Density of states near the Fermi level, mean nearest-neighbour distance and surface energy of films that contain tungsten

For 10 films that contain tungsten, we calculated the density of states near the Fermi level, mean nearest-neighbour distance and surface energy using PBE as implemented in VASP, and the results are collected here.

| crystal | crystal structure | film | DOS within 0.2 eV of the Fermi level (states/eV per atom) | mean nearest-neighbour distance (Å) | surface energy (J/m²) |
|---|---|---|---|---|---|
| TiWC(11-20) | P3m1 | 7.5 Å | 0.8 | 2.07 | 3.3 |
| WMo6(110) | C2/m | 8.7 Å | 0.9 | 2.61 | 3.0 |
| TaW(110) | CsCl type | 4.6 Å | 1.3 | 2.67 | 2.9 |
| Ta2W(110) | P4/mmm | 6.9 Å | 1.2 | 2.77 | 2.7 |
| WB(110) | I4_1/amd | 5.6 Å | 0.5 | 2.07 | 2.6 |
| Zr3Ru2WSi3(010) | Amm2 | 11.9 Å | 0.6 | 2.58 | 2.5 |
| WSi2(110) | I4/mmm | 13.7 Å | 0.5 | 2.56 | 2.3 |
| WP(100) | Pnma | 5.8 Å | 0.6 | 2.44 | 2.2 |
| W2Si3Ge(001) | Imma | 12.0 Å | 0.5 | 2.58 | 2.1 |
| WMoN2(11-20) | P3m1 | 7.4 Å | 0.5 | 1.99 | 1.2 |

The surface energy and the density of states near the Fermi level broadly rise together: where the surface energy is higher, the density of states near the Fermi level is mostly higher. An exception appears for WB(110) and WP(100), where WB(110) has the higher surface energy (2.6 J/m² against 2.2 J/m²) but a lower density of states near the Fermi level (0.5 states/eV per atom against 0.6 states/eV per atom). The surface energy is highest for TiWC(11-20) (3.3 J/m²) and lowest for WMoN2(11-20) (1.2 J/m²).